Band gap and mean nearest-neighbour distance of crystals of space group Pc

This table holds 6 crystals of space group Pc. For each one it gives the band gap and mean nearest-neighbour distance, as calculated with PBEsol in the unnamed plane-wave code.

| crystal | band gap (eV) | mean nearest-neighbour distance (Å) |
|---|---|---|
| PdPtCl4 | 1.204 | 2.2902 |
| AlGaAsP | 1.132 | 2.3832 |
| PdPtBr4 | 1.013 | 2.4320 |
| PdPtI4 | 0.669 | 2.6023 |
| Si3Ge3Sn2 | 0.000 | 2.4507 |
| HfTiSe4 | 0.000 | 2.5640 |

In the series PdPtCl4 1.204 eV, PdPtBr4 1.013 eV, PdPtI4 0.669 eV, one element moves down its group. The band gap falls at each step. The table shows a trend. When the mean nearest-neighbour distance is larger, the band gap is mostly smaller. Compare PdPtI4 and Si3Ge3Sn2: mean nearest-neighbour distance 2.6023 Å and 2.4507 Å, band gap 0.669 eV and 0.000 eV. Here the crystal with the larger mean nearest-neighbour distance has the larger band gap, against the trend.